Below you will find bulk modulus, elastic constant C44 and Poisson's ratio of 11 crystals of space group R32. The numbers come from SevenNet-l3i5 calculations run in SevenNet.

| crystal | bulk modulus (GPa) | C44 (GPa) | Poisson's ratio |
|---|---|---|---|
| KBe2BH2O3 | 57.78 | 16.52 | 0.2432 |
| HgPbO3 | 105.60 | 21.38 | 0.4065 |
| HgSiO3 | 168.08 | 29.55 | 0.4430 |
| CdPbO3 | 112.95 | 35.96 | 0.3541 |
| ZnSnO3 | 150.98 | 45.04 | 0.3547 |
| Hf3Mo3Sn2 | 145.74 | 60.29 | 0.3573 |
| NaLiTa2O6 | 134.18 | 75.62 | 0.2523 |
| Sc3AlO6 | 180.75 | 83.87 | 0.3004 |
| IrRu5 | 317.39 | 95.45 | 0.3666 |
| VW2N3 | 330.41 | 98.37 | 0.3359 |
| VCr2N3 | 367.98 | 175.18 | 0.2872 |

In most cases a higher elastic constant C44 goes along with a higher bulk modulus. The trend breaks for NaLiTa2O6 and HgSiO3. With 75.62 GPa against 29.55 GPa, the elastic constant C44 of NaLiTa2O6 is higher, while its bulk modulus of 134.18 GPa is lower than the 168.08 GPa of HgSiO3. For bulk modulus, the range runs from 57.78 GPa for KBe2BH2O3 up to 367.98 GPa for VCr2N3.